**Crystals that contain cadmium: density, effective electron mass, volume per atom and minimum direct gap**

This table gives calculated values of density, effective electron mass, volume per atom and minimum direct gap for 8 crystals that contain cadmium. The calculations were done with LDA in the unnamed plane-wave code.

| crystal | structure | density (g/cm³) | electron mass (mₑ) | volume per atom (Å³) | minimum direct gap (eV) |
|---|---|---|---|---|---|
| Mg2CdHg2Te3S2 | Cm | 5.9 | 0.07 | 28.6 | 0.35 |
| Zn5CdTe6 | C222 | 6.7 | 0.05 | 25.1 | 0.43 |
| Mg3Cd5Te6Se2 | R3m | 5.2 | 0.12 | 31.1 | 0.53 |
| Zn3BeCd4Se8 | Pm | 5.7 | 0.09 | 23.5 | 0.81 |
| MgZn3Cd2Se6 | P31m | 5.3 | 0.09 | 23.9 | 0.99 |
| MgCdO2 | I-42d | 5.3 | 0.23 | 13.3 | 1.20 |
| Zn3BeCd4S8 | Pm | 4.6 | 0.17 | 20.4 | 1.48 |
| KCdF3 | cubic perovskite | 4.3 | 0.44 | 15.9 | 4.97 |

There is a tendency here: the higher the density, the smaller the effective electron mass. It does not hold for every pair. Compared with Mg3Cd5Te6Se2, MgCdO2 has the higher density (5.3 g/cm³ against 5.2 g/cm³), yet its effective electron mass of 0.23 mₑ is larger than the 0.12 mₑ of Mg3Cd5Te6Se2. Of the crystals in the table, Zn5CdTe6 has the highest density, at 6.7 g/cm³, and KCdF3 has the lowest, at 4.3 g/cm³. Averaged over the 3 crystals that contain tellurium, the density is 5.9 g/cm³, compared with 5.0 g/cm³ for the remaining crystals.